Films that contain selenium and their calculated surface energy and band gap

The surface energy and band gap of 10 films that contain selenium are listed in the table below. All values were calculated at the PBE level with FLEUR.

```
crystal,crystal structure,film,surface energy (J/m²),band gap (eV)
Na2Se(110),antifluorite,19.4 Å,0.34,1.9
CaSe(110),rock salt,4.2 Å,0.63,2.5
ScSe(001),rock salt,10.9 Å,0.29,0.0
CdSe(110),zinc blende,13.2 Å,0.27,1.1
Bi2SeO2(100),I4/mmm,7.9 Å,0.38,1.5
Sn2SeS(11-20),R-3m,10.5 Å,0.36,0.0
PbSe(110),rock salt,13.2 Å,0.29,1.0
SrSnSe2(11-20),R-3m,4.4 Å,0.27,2.1
Pb2SeS(11-20),R-3m,4.3 Å,0.17,1.7
InSe(010),Pnnm,22.2 Å,0.58,0.0
```

No consistent trend linking the surface energy to the band gap can be identified from the values listed. Of all entries, CaSe(110) shows the highest surface energy (0.63 J/m²) and Pb2SeS(11-20) the lowest (0.17 J/m²).